## Crystals that contain titanium: calculated minimum direct gap and effective electron mass

The table lists the minimum direct gap and effective electron mass of 9 crystals that contain titanium, calculated with PBE in Quantum ESPRESSO 7.5. The mean atomic mass is not a calculated result but follows from the formula.

```
crystal,structure,minimum direct gap (eV),mean atomic mass (u),electron mass (mₑ)
Ba2TiPbO6,P4mm,1.3,63,0.5
TiGeO4,Pmmm,1.3,31,0.5
TiSn3O8,I-42m,1.7,44,0.3
BaSrTi2O6,I4mm,1.9,42,0.6
SrTiO3,I4/mcm,1.9,37,0.6
KYTi2O6,P4/mmm,2.1,32,0.6
BaCa2Ti3O9,Cmmm,2.1,34,0.6
BaTiO3,P4mm,2.4,47,0.7
Zr2HfTiO8,Cm,3.1,45,1.0
```

Where the minimum direct gap is larger, the effective electron mass is usually larger too. The tendency does not hold for TiSn3O8 and Ba2TiPbO6. With 1.7 eV against 1.3 eV, TiSn3O8 leads in minimum direct gap, while its effective electron mass of 0.3 mₑ is smaller than the 0.5 mₑ of Ba2TiPbO6.